# Calculated maximum atomic spin moment and transverse speed of sound of crystals that contain chromium

The following table contains maximum atomic spin moment and transverse speed of sound for 10 crystals that contain chromium. The values were calculated with the unnamed plane-wave code at the PBEsol level.

| crystal | structure | max. spin moment of an atom (μB) | transverse speed of sound (km/s) |
|---|---|---|---|
| VCrB4 | Pmma | 0.915 | 6.32 |
| VCrCN | P4/mmm | 1.011 | 5.12 |
| CrPt4 | I4/m | 1.469 | 2.45 |
| V2CrRh5 | Amm2 | 1.696 | 3.53 |
| MgCr2O4 | I4_1/amd | 2.298 | 3.66 |
| Cr2Pd3Pt5 | Pm | 2.352 | 2.34 |
| TiCrSb2 | P-3m1 | 2.357 | 2.72 |
| NaCrS2 | R-3m | 2.681 | 3.43 |
| CsCrS2 | R-3m | 2.731 | 2.77 |
| MgCr2Se4 | spinel | 2.806 | 2.21 |

The transverse speed of sound is mostly lower where the maximum atomic spin moment is larger. An exception is formed by NaCrS2 and CrPt4: the maximum atomic spin moment of NaCrS2 (2.681 μB) is larger than that of CrPt4 (1.469 μB), yet its transverse speed of sound (3.43 km/s) is higher than that of CrPt4 (2.45 km/s). A further exception is given by CsCrS2 and Cr2Pd3Pt5. The maximum atomic spin moment of CsCrS2 (2.731 μB) is larger than that of Cr2Pd3Pt5 (2.352 μB), yet the transverse speed of sound of CsCrS2 (2.77 km/s) is higher than that of Cr2Pd3Pt5 (2.34 km/s). For the 3 crystals that contain vanadium, the transverse speed of sound averages 4.99 km/s, whereas the remaining crystals average 2.80 km/s. The transverse speed of sound ranges from 2.21 km/s for MgCr2Se4 to 6.32 km/s for VCrB4.